## Calculated values of formation energy, lattice parameter c and mean nearest-neighbour distance across crystals of space group P-4

For 6 crystals of space group P-4, we calculated the formation energy, lattice parameter c and mean nearest-neighbour distance with PET-OMAD-S, using UPET, and the results are collected in the table below. It should be kept in mind that the calculations say nothing about whether each of these crystals can actually be made, and some are known only on paper.

| crystal | formation energy (eV/atom) | c (Å) | mean nearest-neighbour distance (Å) |
|---|---|---|---|
| Na6AsPSe8 | −0.71 | 7.2815 | 2.54 |
| AlGaAg2Se2S2 | −0.56 | 10.7625 | 2.38 |
| Ti3Si5C8 | −0.08 | 8.9571 | 1.92 |
| Zr3Si5C8 | −0.02 | 9.0771 | 1.96 |
| Hf3Si5C8 | −0.05 | 9.0825 | 1.95 |
| AlAgSeS | −0.66 | 10.7529 | 2.38 |

There is a broad tendency for the mean nearest-neighbour distance to be smaller in crystals whose formation energy is higher. An exception is Zr3Si5C8: its formation energy is higher than that of Ti3Si5C8 (−0.02 eV/atom against −0.08 eV/atom), yet its mean nearest-neighbour distance is larger (1.96 Å against 1.92 Å). Going down the group in the series Ti3Si5C8 1.92 Å, Zr3Si5C8 1.96 Å, Hf3Si5C8 1.95 Å, the mean nearest-neighbour distance rises at some steps and falls at others.